Collected below are the density and mean nearest-neighbour distance of 14 crystals that contain boron, obtained from PBEsol+D3(BJ) calculations carried out with GPAW 26.7.0.

| crystal | density (g/cm³) | mean nearest-neighbour distance (Å) |
|---|---|---|
| AlBN2 (P-6m2) | 2.343 | 1.66 |
| GaBP2 (P-4m2) | 3.846 | 2.09 |
| InBP2 (R3m) | 4.505 | 2.10 |
| AlGa2B3P3N3 (P-62m) | 3.302 | 1.83 |
| B4AsN3 (P-43m) | 4.400 | 1.68 |
| BN (wurtzite) | 3.544 | 1.55 |
| B6Sb (R-3m) | 4.433 | 1.80 |
| AlBAsN (P-6m2) | 3.599 | 1.88 |
| BSe (P-3m1) | 4.871 | 1.87 |
| B2AsN (P-4m2) | 4.952 | 1.76 |
| GaBAsN (P-6m2) | 4.599 | 1.91 |
| CeB6 (Pm-3m) | 5.074 | 1.81 |
| BP (zinc blende) | 3.061 | 1.95 |
| B6Bi (R-3m) | 6.249 | 1.81 |

No clear relation between mean nearest-neighbour distance and density emerges from this table. A mean density of 3.081 g/cm³ holds for the 3 crystals that contain aluminium, and one of 4.503 g/cm³ for all other entries. Similar as they are in mean nearest-neighbour distance (1.83 Å for AlGa2B3P3N3, 1.81 Å for B6Bi), these two crystals are far apart in density (3.302 g/cm³ and 6.249 g/cm³). No crystal in the table exceeds B6Bi in density (6.249 g/cm³), and none falls below AlBN2 (2.343 g/cm³).